The table lists the band gaps of 17 crystals that contain cadmium, calculated with r2SCAN in GPAW. Before the calculations, the structures were relaxed using PBE. The column of mean atomic mass is derived from the formula of each crystal rather than calculated.

```
crystal	mean atomic mass (u)	band gap (eV)
MgCdTe2 (P3m1)	98.0	1.758
Ga2Cd3Pt3 (Pmm2)	132.7	0.000
MgIn4CdO8 (F-43m)	51.7	1.845
Sr2Cd5Ag5 (P-6m2)	106.4	0.000
CdP2O6 (C2/c)	30.0	4.588
Cd2SiSnN4 (Pc)	53.5	0.933
ZnCdSeS (Pm)	72.2	1.297
Cd2SiGeO6 (R3)	42.2	2.365
Cd2BiAsTe6 (P31m)	127.4	0.000
Cd2TeO (P3m1)	92.1	0.000
MnCd2Cu (P4/mmm)	85.8	0.000
CdO (rock salt)	64.2	0.000
CdSe (wurtzite)	95.7	1.001
ZnGa4CdO8 (C2/m)	41.8	1.276
MgZnCdO3 (Cmc2_1)	41.7	1.359
Cd2SeS (R3m)	84.0	1.045
MnCdTe2 (I-42d)	105.6	1.013
```

For most crystals in the table, a higher mean atomic mass corresponds to a smaller band gap. One exception is MgCdTe2. Its mean atomic mass is higher than that of Cd2SiSnN4 (98.0 u against 53.5 u), but its band gap, 1.758 eV, is larger than that of Cd2SiSnN4, 0.933 eV.